## Table of Debye temperature and maximum zone-centre phonon frequency without LO shift for crystals that contain tantalum

This table summarises the Debye temperature and maximum zone-centre phonon frequency without LO shift of 14 crystals that contain tantalum. Each value comes from a MACE-MPA-0 calculation run in MACE 0.3.16.

| crystal | structure | elastic Debye temperature (K) | max. phonon at Γ, no LO shift (cm⁻¹) |
|---|---|---|---|
| Li2TaNbO6 | R3 | 509.97 | 877 |
| TaNbAg2O6 | P4/m | 456.41 | 828 |
| TaFeO4 | P2_1/c | 527.06 | 802 |
| ScTaO4 | Cmmm | 533.18 | 774 |
| Ba2TaAlO6 | Fm-3m | 500.30 | 742 |
| TaNb4C2N3 | P-6m2 | 548.21 | 573 |
| HfTa3Al2C2 | P3m1 | 422.04 | 554 |
| HfTaC2 | P-6m2 | 365.10 | 540 |
| TaSnC2 | P-4m2 | 272.60 | 500 |
| BaTaO3 | cubic perovskite | 398.37 | 472 |
| ZrTaSiC | R3m | 323.03 | 438 |
| ZrTa2Si4Ge2 | C2 | 491.63 | 344 |
| Ta3Nb2P5 | Cm | 455.37 | 262 |
| TiTaW2 | P4/mmm | 270.10 | 227 |

As a rule, though not in every case, the maximum zone-centre phonon frequency without LO shift is higher where the Debye temperature is higher. TaNb4C2N3 and TaNbAg2O6 go against this tendency. TaNb4C2N3 has the higher Debye temperature (548.21 K against 456.41 K), yet its maximum zone-centre phonon frequency without LO shift is lower (573 cm⁻¹ against 828 cm⁻¹).